Using Quantum ESPRESSO at the revPBE level, the ionisation energy, electron affinity and band gap were computed for 10 films that contain oxygen, and the table below reports them. Before these calculations, the crystal structures had been relaxed with a different method, PBE.

\begin{tabular}{lrrrrr}
\hline
crystal & crystal structure & film & ionisation energy (eV) & electron affinity (eV) & band gap (eV) \\
\hline
La2O3(0001) & P-3m1 & 18.6 Å & 5.4 & 1.458 & 3.93 \\
Zn2CdO3(110) & – & 10 Å, Cd at the surface & 5.1 & 4.661 & 0.45 \\
ZnO(110) & – & 10 Å, Zn at the surface & 5.9 & 4.606 & 1.25 \\
Y2O3(11-20) & P-3m1 & 11.0 Å & 4.2 & 1.435 & 2.73 \\
SiO2(001) & rutile & 5.4 Å & 7.7 & 3.472 & 4.27 \\
ZrHfO4(010) & Cmmm & 13.8 Å & 7.2 & 3.688 & 3.50 \\
ScAlGa2O6(100) & – & 12 Å, Sc at the surface & 6.4 & 2.937 & 3.44 \\
AlGa2InO6(100) & – & 12 Å, In at the surface & 6.5 & 4.076 & 2.39 \\
KLaPdO3(100) & C2/m & 19.6 Å & 2.7 & 2.409 & 0.33 \\
AlGaO3(100) & – & 12 Å, Al at the surface & 6.7 & 3.593 & 3.10 \\
\hline
\end{tabular}

Of the crystals in the table, SiO2(001) has the largest band gap, at 4.27 eV, and KLaPdO3(100) the smallest band gap, at 0.33 eV. Comparing the columns shows that a higher ionisation energy mostly accompanies a larger band gap, even if the pattern has exceptions. One exception is La2O3(0001) compared with AlGa2InO6(100). Although the band gap of La2O3(0001) is larger, at 3.93 eV against 2.39 eV, its ionisation energy of 5.4 eV is lower than the 6.5 eV of AlGa2InO6(100).